**Crystals of three elements: effective hole mass and band gap**

Below are effective hole mass and band gap of 11 crystals of three elements, calculated with r2SCAN+D3(BJ) using GPAW. The structures were relaxed with PBEsol beforehand. Mean atomic mass comes straight from the formula, not from the calculations.

```
crystal,mean atomic mass (u),hole mass (mₑ),band gap (eV)
Al2BiAs (P-4m2),84,0.1,0.59
GaBP2 (P3m1),36,0.3,0.54
BaSrCl4 (P4/mmm),61,1.1,5.64
Na2CuBr3 (P-3m1),58,2.2,2.01
CaBe2Sb2 (P-3m1),60,0.2,0.49
K2BrCl (P4/mmm),48,1.5,5.44
Ga3InP4 (P-4m2),56,0.2,1.79
Al2InSb3 (I-4m2),89,0.2,1.32
CaIF (P4/nmm),62,0.8,4.66
ZnHgS2 (P3m1),83,0.3,0.93
MgZnO2 (P-6m2),30,1.0,1.80
```

At 2.2 mₑ, the effective hole mass of Na2CuBr3 is the largest here. The effective hole mass of Al2BiAs, 0.1 mₑ, is the smallest. Where the effective hole mass is larger, the band gap is mostly larger as well. Compare GaBP2 and Ga3InP4: the effective hole mass of GaBP2 is larger (0.3 mₑ against 0.2 mₑ), while its band gap is smaller (0.54 eV against 1.79 eV).